Calculated lattice parameter a, density and band gap for crystals of space group R3m that contain germanium

We consider 9 crystals of space group R3m that contain germanium. Their lattice parameter a, density and band gap were computed in VASP 6.6.1 at the optB86b-vdW level and are listed below.

| crystal | a (Å) | density (g/cm³) | band gap (eV) |
|---|---|---|---|
| Si2GeC | 3.400 | 3.85 | 0.00 |
| GeSnP2 | 3.785 | 3.87 | 0.37 |
| GeS | 3.792 | 4.29 | 0.45 |
| Si3Ge | 3.897 | 3.11 | 0.56 |
| SiGe3 | 3.986 | 4.56 | 0.28 |
| GeSb2Se4 | 4.020 | 5.78 | 0.24 |
| Ge2TeS | 4.027 | 5.33 | 0.56 |
| CdGeP2 | 4.058 | 4.35 | 0.00 |
| GePb2C | 4.101 | 8.01 | 0.00 |

Among these crystals, the lattice parameter a of GePb2C is largest, namely 4.101 Å. That of Si2GeC is smallest, namely 3.400 Å. A trend is visible. Crystals with a larger lattice parameter a mostly show a higher density. Compare Si3Ge and GeSnP2. The lattice parameter a of Si3Ge is larger, at 3.897 Å against 3.785 Å. Yet its density is lower: 3.11 g/cm³ against 3.87 g/cm³. The 3 crystals that contain silicon have a mean lattice parameter a of 3.761 Å. For the others, the mean is 3.964 Å.